# Results for crystals that contain sodium: band gap, density, effective electron mass and effective hole mass

We calculated the band gap, density, effective electron mass and effective hole mass of 12 crystals that contain sodium with r2SCAN, using VASP. The results are collected in the table.

| crystal | structure | band gap (eV) | density (g/cm³) | electron mass (mₑ) | hole mass (mₑ) |
|---|---|---|---|---|---|
| NaYbSe2 | R-3m | 2.35 | 5.99 | 0.5 | 0.4 |
| NaLi2LaSb2 | P-3m1 | 0.57 | 4.71 | 0.4 | 0.3 |
| Na2SnBiAsS6 | P3 | 1.16 | 4.04 | 0.5 | 1.0 |
| NaLiSe2 | P-3m1 | 0.67 | 3.48 | 0.3 | 1.2 |
| Na3AgO | Pm-3m | 0.60 | 3.33 | 0.2 | 0.3 |
| Na4SnO3 | Cc | 2.14 | 3.26 | 1.4 | 1.9 |
| Na3BSe3 | C2/c | 2.45 | 3.22 | 1.5 | 1.5 |
| NaLiMg2F6 | Amm2 | 8.18 | 3.12 | 0.6 | 2.3 |
| NaF | rock salt | 7.37 | 2.90 | 0.6 | 2.4 |
| Na2CO3 | C2/m | 4.91 | 2.63 | 0.6 | 3.0 |
| NaCa4AsO3 | P-6m2 | 1.25 | 2.43 | 0.4 | 2.5 |
| RbNaH2 | P4/mmm | 2.51 | 2.14 | 0.5 | 0.9 |

In most cases, the crystals with the larger band gap also showed the larger effective electron mass. An exception to this was found in NaLiMg2F6 compared with Na3BSe3: 8.18 eV against 2.45 eV for the band gap, which is larger for NaLiMg2F6, but 0.6 mₑ against 1.5 mₑ for the effective electron mass, which is smaller for NaLiMg2F6. The trend also failed for RbNaH2 and Na4SnO3. Although RbNaH2 had a larger band gap than Na4SnO3 (2.51 eV vs. 2.14 eV), the effective electron mass of RbNaH2 (0.5 mₑ) was smaller than that of Na4SnO3 (1.4 mₑ).

Some of these crystals exist only on paper, and calculations of this kind do not tell whether they can be made.